The table below lists the formation energy, band gap, density and volume per atom of 8 crystals of three elements, all calculated with HSE06 in VASP.

```
crystal                formation energy (eV/atom)  band gap (eV)  density (g/cm³)  volume per atom (Å³)
ScAlO3 (R3c)                               −3.435            6.7            4.073                  9.78
ScGaO3 (R3c)                               −2.830            5.7            5.073                 10.65
PdPtSi (half-Heusler)                      −0.818            0.0           11.968                 15.24
Al2BAs3 (Imm2)                             −0.327            1.4            4.110                 19.50
SnSiO4 (P6_3)                              −2.152            5.1            2.981                 19.57
Cd3SnO (Pm-3m)                             −0.120            0.0            7.683                 20.40
Zn3TeS2 (Cmc2_1)                           −0.798            2.9            4.743                 22.63
CsPbI3 (Cmcm)                              −1.206            3.1            5.014                 47.75
```

In most rows, the band gap is smaller when the formation energy is higher. This is a tendency rather than a strict rule. Compare Al2BAs3 and PdPtSi. Al2BAs3 has the higher formation energy, −0.327 eV/atom against −0.818 eV/atom. But its band gap, 1.4 eV, is larger than the 0.0 eV of PdPtSi. The 4 crystals that contain oxygen have a mean band gap of 4.4 eV. For the others, the mean is 1.9 eV.